## The change in volume per atom, gap between filled and empty levels and distance to the site's neighbours of point defects in crystals that contain bromine

Calculations with VASP at the PBE+D3(BJ) level furnish the change in volume per atom, gap between filled and empty levels and distance to the site's neighbours of the 8 point defects in crystals that contain bromine collected in the following table.

```
crystal     crystal structure                      defect  change in volume (%)  gap between filled and empty levels (eV)  mean distance to neighbours (Å)
Bi4I3Br                    Cm  Te-doped, cell of 24 atoms                -0.183                                       0.0                             3.13
AuBr                 I4_1/amd                      25% Cd                 1.849                                       0.0                             2.86
Ta2PdBr3N3                 Cm  Te-doped, cell of 27 atoms                 0.401                                       0.0                             2.85
BiSbSe2Br2             P2_1/m  As-doped, cell of 24 atoms                -0.808                                       0.0                             2.73
NiBr2                    R-3m                    8.33% In                 1.791                                       0.0                             2.68
In2PBr                 Pmn2_1  Cl-doped, cell of 32 atoms                -1.287                                       0.3                             2.63
Bi2BrClO2                Imma  Cd-doped, cell of 24 atoms                -0.549                                       0.0                             2.40
TiBr4                    C2/c                     6.25% S                -1.220                                       0.4                             2.19
```

The change in volume per atom is largest for AuBr with 25% Cd, with 1.849 %, and smallest for Cl-doped In2PBr, with -1.287 %. On the whole, crystals with a larger gap between filled and empty levels have a smaller change in volume per atom, though the tendency is not without exceptions. Compare TiBr4 with 6.25% S with Cl-doped In2PBr. With 0.4 eV against 0.3 eV, TiBr4 with 6.25% S has a larger gap between filled and empty levels, yet its change in volume per atom of -1.220 % is larger than the -1.287 % of Cl-doped In2PBr.